Scope: 10 crystals that contain bismuth. Quantities: minimum optical phonon frequency, formation energy, maximum zone-centre phonon frequency without LO shift and mean nearest-neighbour distance. Method: vdW-DF-C09, run in SIESTA.

| crystal | structure | min. optical phonon at Γ (cm⁻¹) | formation energy (eV/atom) | max. phonon at Γ, no LO shift (cm⁻¹) | mean nearest-neighbour distance (Å) |
|---|---|---|---|---|---|
| Bi2Te3 | R-3m | 48 | -0.237 | 147.7 | 3.123 |
| PdBi2 | I4/mmm | 46 | -0.209 | 107.7 | 2.980 |
| Mg3Bi2 | P-3m1 | 58 | -0.236 | 231.7 | 2.979 |
| LiBiBr4 | R-3m | 21 | -1.106 | 232.2 | 2.889 |
| NiAuBi2 | P-3m1 | 78 | 0.084 | 166.4 | 2.740 |
| AgBiCl4 | C2/m | 23 | -1.014 | 240.3 | 2.731 |
| NiRuBi2 | P-3m1 | 110 | 0.288 | 192.2 | 2.728 |
| ZnNiBi2 | P-3m1 | 84 | 0.083 | 221.3 | 2.658 |
| TaPb2BiO6 | Pmna | -154 | -1.857 | 743.9 | 2.163 |
| ScAlBi2O6 | R3 | 102 | -2.312 | 589.5 | 2.048 |

- Of all entries, NiRuBi2 has the highest formation energy (0.288 eV/atom). The lowest belongs to ScAlBi2O6 (-2.312 eV/atom).
- Crystals with a higher formation energy mostly have a lower maximum zone-centre phonon frequency without LO shift.
- Compare NiRuBi2 and PdBi2. The formation energy is 0.288 eV/atom for NiRuBi2 and -0.209 eV/atom for PdBi2, and the maximum zone-centre phonon frequency without LO shift is 192.2 cm⁻¹ for NiRuBi2 and 107.7 cm⁻¹ for PdBi2. The crystal with the higher formation energy thus has the higher maximum zone-centre phonon frequency without LO shift, against the tendency.
- The 3 crystals that contain nickel have a mean formation energy of 0.152 eV/atom. The others average -0.996 eV/atom.

Where the phonon table shows a negative frequency, read it as imaginary. Such a frequency shows that the structure is not stable in this form.